# Table of effective electron mass, band gap and density: crystals of space group Amm2 that contain sulfur

I used VASP 6.6.1 with PBE to calculate the effective electron mass, band gap and density of the 8 crystals of space group Amm2 that contain sulfur in this table.

| crystal | electron mass (mₑ) | band gap (eV) | density (g/cm³) |
|---|---|---|---|
| RbNa2S3 | 0.546 | 1.18 | 2.3 |
| CaZn3S4 | 0.206 | 1.98 | 3.2 |
| MgCd2HgS4 | 0.113 | 0.84 | 4.7 |
| MnCd3S4 | 0.102 | 0.55 | 4.3 |
| RbK5S6 | 0.527 | 1.48 | 2.0 |
| KNa2S3 | 0.495 | 1.12 | 1.9 |
| CsNa2S3 | 0.508 | 1.28 | 2.5 |
| Li5PS4Cl2 | 1.251 | 2.71 | 1.9 |

I get the largest effective electron mass for Li5PS4Cl2, at 1.251 mₑ, and the smallest effective electron mass for MnCd3S4, at 0.102 mₑ. Sorting by density roughly reverses the order by effective electron mass, since higher densities tend to come with smaller effective electron masses. I note RbNa2S3 against KNa2S3 as an exception: the density is 2.3 g/cm³ vs. 1.9 g/cm³, so the density of RbNa2S3 is higher, while its effective electron mass, 0.546 mₑ, is larger than the 0.495 mₑ I get for KNa2S3. Replacing one element by the next in its group gives KNa2S3 0.495 mₑ, RbNa2S3 0.546 mₑ, CsNa2S3 0.508 mₑ, so the effective electron mass does not move steadily either way.